### Calculated values of mean nearest-neighbour distance and density across crystals that contain sulfur

Using PET-MAD-S 1.6 as implemented in UPET, we computed the mean nearest-neighbour distance and density of 7 crystals that contain sulfur. The table below summarizes these values. No calculation is needed for the mean atomic mass, which follows from the formula of each crystal.

| crystal | mean atomic mass (u) | mean nearest-neighbour distance (Å) | density (g/cm³) |
|---|---|---|---|
| Mg6Al3BS12 (Pm) | 28 | 2.23 | 2.35 |
| LiGaS2 (Amm2) | 35 | 2.33 | 3.06 |
| Ti7NbS8 (P-6m2) | 43 | 2.49 | 4.73 |
| Zn5SeS4 (I-4m2) | 53 | 2.35 | 4.39 |
| Ga2TeS (Fmmm) | 75 | 2.61 | 4.84 |
| Sn5Te3S2 (I4/mmm) | 104 | 2.95 | 5.84 |
| SnPb2SeS2 (P3m1) | 113 | 2.97 | 6.92 |

Sorted by mean nearest-neighbour distance, the crystals fall in exactly the same order as when sorted by density, without exception. The largest mean nearest-neighbour distance in the table belongs to SnPb2SeS2 (2.97 Å), and the smallest belongs to Mg6Al3BS12 (2.23 Å).